Substitution energy, density of states near the Fermi level, distance to the site's neighbours and maximum atomic spin moment of point defects in crystals that contain manganese

What follows is a table of substitution energy, density of states near the Fermi level, distance to the site's neighbours and maximum atomic spin moment for 10 point defects in crystals that contain manganese, computed with PBE in VASP.

```
crystal    crystal structure                      defect  substitution energy (eV)  DOS within 0.4 eV of the Fermi level (states/eV per atom)  mean distance to neighbours (Å)  max. spin moment of an atom (μB)
Mn2AlB2                 Cmmm  Br-doped, cell of 25 atoms                      8.24                                                       0.68                            2.213                             0.572
MnB2                  P6/mmm  Co-doped, cell of 24 atoms                      1.16                                                       0.43                            2.250                             1.915
CsMn2P2               I4/mmm  Se-doped, cell of 25 atoms                      0.08                                                       0.69                            2.400                             1.930
Mn2As                 P4/nmm  Si-doped, cell of 24 atoms                     -0.33                                                       0.69                            2.437                             3.095
Mn2ZnSe4            I4_1/amd  Mg-doped, cell of 28 atoms                     -0.92                                                       0.44                            2.561                             3.801
MnS                rock salt  Se-doped, cell of 32 atoms                      0.38                                                       0.53                            2.634                             4.166
Mn2Ni3Pd3              P-4m2  Ti-doped, cell of 32 atoms                     -1.56                                                       0.86                            2.692                             3.792
MnPd               CsCl type  Pt-doped, cell of 32 atoms                     -0.12                                                       0.56                            2.755                             3.932
MnPt3             Cu3Au type  Au-doped, cell of 32 atoms                      1.73                                                       0.88                            2.829                             3.798
Mg2Mn2N                 Cmmm  Cu-doped, cell of 30 atoms                     -1.18                                                       0.59                            2.882                             3.739
```

The distance to the site's neighbours is largest for Cu-doped Mg2Mn2N (2.882 Å) and smallest for Br-doped Mn2AlB2 (2.213 Å). There is a tendency for a larger maximum atomic spin moment to go with a larger distance to the site's neighbours. It is a tendency, not a strict rule. An example that does not fit is Se-doped MnS, whose maximum atomic spin moment of 4.166 μB is larger than the 3.739 μB of Cu-doped Mg2Mn2N, while its distance to the site's neighbours, at 2.634 Å, is smaller than the 2.882 Å of Cu-doped Mg2Mn2N. Mg-doped Mn2ZnSe4 and Ti-doped Mn2Ni3Pd3 go against the trend as well. The maximum atomic spin moment of Mg-doped Mn2ZnSe4 is larger (3.801 μB compared with 3.792 μB), but its distance to the site's neighbours (2.561 Å) is smaller than that of Ti-doped Mn2Ni3Pd3 (2.692 Å).